Below are density of states near the Fermi level and work function for 8 films that contain aluminium. All numbers come from PBE calculations run in VASP. Before these calculations, all structures had been relaxed using LDA.

```
crystal	crystal structure	film	DOS within 0.2 eV of the Fermi level (states/eV per atom)	work function (eV)
NbAlRu2(110)	P4/mmm	6.5 Å	0.742	4.63
Al3CoAu(11-20)	P3m1	8.2 Å	0.410	4.63
Al6CuIrMo(100)	I4mm	8.0 Å	0.493	4.35
AlCo(110)	CsCl type	3.9 Å	1.444	4.71
Al2CoRu(100)	P2_1	9.3 Å	1.229	4.43
TaAl2Ni(100)	I-4m2	7.5 Å	0.766	4.10
AlCoW(0001)	P3_112	4.3 Å	0.684	4.54
Al3Co(111)	Cu3Au type	6.5 Å	0.635	4.36
```

Of all entries, AlCo(110) has the largest work function (4.71 eV) and TaAl2Ni(100) the smallest (4.10 eV). The work function and the density of states near the Fermi level do not follow each other in any clear way here. Averaged over the 5 crystals that contain cobalt, the work function is 4.53 eV, against 4.36 eV for the rest.